# Minimum direct gaps of crystals that contain caesium

The following 10 crystals that contain caesium were calculated with HSE06@PBE in GPAW 26.7.0, and the table reports their minimum direct gaps. All calculations start from structures relaxed with r2SCAN. Unlike the other columns, the mean atomic mass is obtained from the formula rather than from the calculations.

```
crystal,minimum direct gap (eV),mean atomic mass (u)
CsLiCl2 (P4/nmm),6.70,53
Cs2CO3 (P6_3/mcm),5.19,54
CsN3 (P4/mmm),5.05,44
Cs2CdCl4 (I4/mmm),4.89,74
CsGaO2 (Fd-3m),4.74,59
Cs2NaInCl6 (Fm-3m),4.47,62
CsAsCl4 (Cmmm),3.14,58
Cs2Se (Fdd2),2.93,115
Cs2K3AgTeO2 (P-4m2),2.59,72
CsLuCdTe3 (Cmcm),2.28,134
```

- Of all entries, CsLiCl2 shows the largest minimum direct gap (6.70 eV). At the other end stands CsLuCdTe3, with 2.28 eV.
- The mean atomic masses and minimum direct gaps broadly run against each other: where the mean atomic mass is higher, the minimum direct gap is mostly smaller.
- A case that does not fit is the comparison of Cs2CdCl4 (mean atomic mass 74 u, minimum direct gap 4.89 eV) with CsAsCl4 (mean atomic mass 58 u, minimum direct gap 3.14 eV), where the higher mean atomic mass is accompanied by a larger minimum direct gap.